The table gives effective electron mass and effective hole mass for 12 crystals of 5 elements, calculated with r2SCAN in VASP 6.6.1.

| crystal | structure | electron mass (mₑ) | hole mass (mₑ) |
|---|---|---|---|
| AlIn3SbAsP2 | Cm | 0.082 | 0.17 |
| CdCuAgSiTe4 | I-4 | 0.084 | 0.20 |
| AlGa3SbAsP2 | Pm | 0.143 | 0.23 |
| Zn3Cd3Te4SeS | Pm | 0.116 | 0.24 |
| Zn3Cd3Te4SeS | P1 | 0.117 | 0.25 |
| Mg3ZnCd2Se3S3 | Cm | 0.195 | 0.47 |
| Hf2TiSnPb4O12 | I4mm | 0.323 | 0.62 |
| Hf2Sn2Te3Se4S | P1 | 0.564 | 0.79 |
| WPb3BrClO5 | Cmcm | 1.870 | 0.84 |
| La6Ag2SiGeS14 | P3 | 1.019 | 1.19 |
| K4NbVAg2S8 | F222 | 4.136 | 1.50 |
| HfSiGeSnO8 | Cmm2 | 0.362 | 1.55 |

Crystals with a larger effective hole mass mostly have a larger effective electron mass as well. HfSiGeSnO8 and WPb3BrClO5 are an exception. The effective hole mass of HfSiGeSnO8, 1.55 mₑ, exceeds that of WPb3BrClO5, 0.84 mₑ, yet the effective electron mass of HfSiGeSnO8 is smaller: 0.362 mₑ against 1.870 mₑ. At the top of the range in effective electron mass stands K4NbVAg2S8, with 4.136 mₑ. At the bottom stands AlIn3SbAsP2, with 0.082 mₑ. Taking the 3 crystals that contain silver, the effective electron mass averages 1.746 mₑ, against 0.419 mₑ for the remainder.